We calculate the mean nearest-neighbour distance, electron affinity and band gap of 8 films with (110) faces with RPBE in SIESTA 5.4.2, and the table below gives the results.

<table>
<tr><th>crystal</th><th>crystal structure</th><th>film</th><th>mean nearest-neighbour distance (Å)</th><th>electron affinity (eV)</th><th>band gap (eV)</th></tr>
<tr><td>LuN(110)</td><td>rock salt</td><td>10.1 Å</td><td>2.2569</td><td>2.0</td><td>0.49</td></tr>
<tr><td>KNaAu2(110)</td><td>P4/mmm</td><td>5.3 Å</td><td>3.1463</td><td>2.6</td><td>0.22</td></tr>
<tr><td>AlN(110)</td><td>zinc blende</td><td>7.8 Å</td><td>1.8625</td><td>3.0</td><td>2.39</td></tr>
<tr><td>Sn4PbTe5(110)</td><td>I4/mmm</td><td>6.4 Å</td><td>3.0187</td><td>3.3</td><td>0.83</td></tr>
<tr><td>ZrSiO4(110)</td><td>I4_1/amd</td><td>7.0 Å</td><td>1.7478</td><td>3.5</td><td>3.95</td></tr>
<tr><td>BSb(110)</td><td>zinc blende</td><td>7.4 Å</td><td>2.2721</td><td>4.3</td><td>0.39</td></tr>
<tr><td>TiO2(110)</td><td>rutile</td><td>9.9 Å</td><td>1.9111</td><td>5.7</td><td>1.30</td></tr>
<tr><td>SiGeO4(110)</td><td>I4_1md</td><td>8.6 Å</td><td>1.7946</td><td>5.8</td><td>2.40</td></tr>
</table>

Sorting the rows by band gap shows that the mean nearest-neighbour distance mostly drops along the way, so a larger band gap tends to mean a smaller mean nearest-neighbour distance. Sn4PbTe5(110) and LuN(110) go against this tendency. The band gap of Sn4PbTe5(110) is larger (0.83 eV against 0.49 eV), yet its mean nearest-neighbour distance is larger (3.0187 Å against 2.2569 Å). The mean nearest-neighbour distance ranges from 1.7478 Å for ZrSiO4(110) to 3.1463 Å for KNaAu2(110).